# Crystals of space group Imma compared by net spin moment per atom and formation energy

Here we give calculated net spin moment per atom and formation energy for 8 crystals of space group Imma. All values come from r2SCAN runs in the unnamed plane-wave code.

```json
[
  {"crystal": "BaHfV2O7", "net moment per atom (μB)": 0.182, "formation energy (eV/atom)": -2.931},
  {"crystal": "BaHfCr2O7", "net moment per atom (μB)": 0.364, "formation energy (eV/atom)": -2.646},
  {"crystal": "TbAl4", "net moment per atom (μB)": 1.189, "formation energy (eV/atom)": -0.372},
  {"crystal": "TiAlCu", "net moment per atom (μB)": 0.438, "formation energy (eV/atom)": -0.399},
  {"crystal": "SrRuO3", "net moment per atom (μB)": 0.400, "formation energy (eV/atom)": -2.051},
  {"crystal": "Na2AlNiF7", "net moment per atom (μB)": 0.182, "formation energy (eV/atom)": -3.144},
  {"crystal": "Co2RuO4", "net moment per atom (μB)": 0.377, "formation energy (eV/atom)": -1.173},
  {"crystal": "Co2PtO4", "net moment per atom (μB)": 0.857, "formation energy (eV/atom)": -0.942}
]
```

Of all entries, TbAl4 has the highest formation energy, at −0.372 eV/atom, and Na2AlNiF7 the lowest, at −3.144 eV/atom. Broadly, a higher formation energy goes with a larger net spin moment per atom in this set. Compare TiAlCu and Co2PtO4: TiAlCu has the higher formation energy, −0.399 eV/atom against −0.942 eV/atom, yet its net spin moment per atom of 0.438 μB is smaller than the 0.857 μB found for Co2PtO4.